## Distance to the site's neighbours and change in volume per atom of point defects in crystals that contain lutetium

The table below gathers 12 point defects in crystals that contain lutetium and gives their distance to the site's neighbours and change in volume per atom, all calculated with PET-OMat-S in UPET.

| crystal | crystal structure | defect | mean distance to neighbours (Å) | change in volume (%) |
|---|---|---|---|---|
| LaLuO3 | Pnma | 8.33% Cl | 2.74 | 6.504 |
| LuAlO3 | R32 | 4.17% P | 2.41 | 5.519 |
| LuInCu2 | Heusler | 25% Ag | 2.91 | 4.810 |
| NaLuS2 | R-3m | Sr-doped, cell of 28 atoms | 2.91 | 2.547 |
| LuAlGa2O6 | R3 | Zn-doped, cell of 40 atoms | 2.12 | 2.271 |
| LuYTa2O8 | C2 | 12.5% N | 2.00 | 1.113 |
| LuAl3O6 | R3 | Ge-doped, cell of 40 atoms | 1.96 | 0.747 |
| LuY2ScO6 | R3 | Ca-doped, cell of 40 atoms | 2.40 | 0.207 |
| LuInAu2 | Heusler | 12.5% Sc | 2.94 | -0.578 |
| LuRuB4 | Pbam | 6.25% C | 1.73 | -0.709 |
| LuNiSb | half-Heusler | Hf-doped, cell of 24 atoms | 2.61 | -0.869 |
| LuTlSe2 | R-3m | 25% P | 2.79 | -4.103 |

The distance to the site's neighbours and the change in volume per atom show no clear connection in this table. Close as LuInCu2 with 25% Ag and LuInAu2 with 12.5% Sc are in distance to the site's neighbours (2.91 Å and 2.94 Å), they stand well apart in change in volume per atom: 4.810 % for LuInCu2 with 25% Ag, -0.578 % for LuInAu2 with 12.5% Sc. LuTlSe2 with 25% P has the smallest change in volume per atom in the table (-4.103 %), and LaLuO3 with 8.33% Cl the largest (6.504 %).